# Calculated densities of states near the Fermi level of crystals of space group Cmmm

Using CP2K with PBEsol, we calculated the densities of states near the Fermi level of 8 crystals of space group Cmmm. Here are the numbers. The crystal structures used here had been relaxed beforehand with r2SCAN. The mean atomic mass column is derived from the formula alone and is not part of the computed results.

```
crystal,DOS within 0.2 eV of the Fermi level (states/eV per atom),mean atomic mass (u)
Hf4CN3,0.25,96.00
Al4CuPt2Ir,0.37,94.23
In3Ni2Cu,0.46,87.57
Al4CoPtRu2,0.40,70.51
Al4CoCu2Pt,0.34,61.13
IrRuO4,0.47,59.55
Zr4CN3,0.28,52.37
Ti4CN3,0.36,30.69
```

For this set of crystals, knowing the density of states near the Fermi level tells us little about the mean atomic mass.